# Table of maximum atomic spin moment and gap between filled and empty levels for point defects in crystals that contain lithium

Each row gives one of 10 point defects in crystals that contain lithium, with the maximum atomic spin moment and gap between filled and empty levels calculated with HSE06 in VASP. The crystal structures were relaxed with r2SCAN beforehand.

```
crystal     crystal structure                            defect  max. spin moment of an atom (μB)  gap between filled and empty levels (eV)
LiTaO3                    R3c        Cd-doped, cell of 40 atoms                             0.397                                      0.00
LiIO3                    P6_3  F interstitial, cell of 31 atoms                             0.151                                      0.75
Li2MnN2                 P-3m1                           6.25% C                             3.170                                      0.34
Li3BiO4                  P2/c                           12.5% F                             0.239                                      0.72
LiRuBi2O6              P2_1/c      Li vacancy, cell of 39 atoms                             2.037                                      0.00
LiO                  P6_3/mmc                            25% As                             0.448                                      0.00
Li2In2SeS3                 C2                           16.7% P                             0.362                                      1.15
LiInTe2                 I-42d      Li vacancy, cell of 31 atoms                             0.119                                      0.00
Li3ClO                  Pm-3m         N-doped, cell of 40 atoms                             0.552                                      2.00
LiNbO3                    R3c        Ir-doped, cell of 40 atoms                             1.213                                      1.14
```

The maximum atomic spin moment and the gap between filled and empty levels vary here without a clear connection.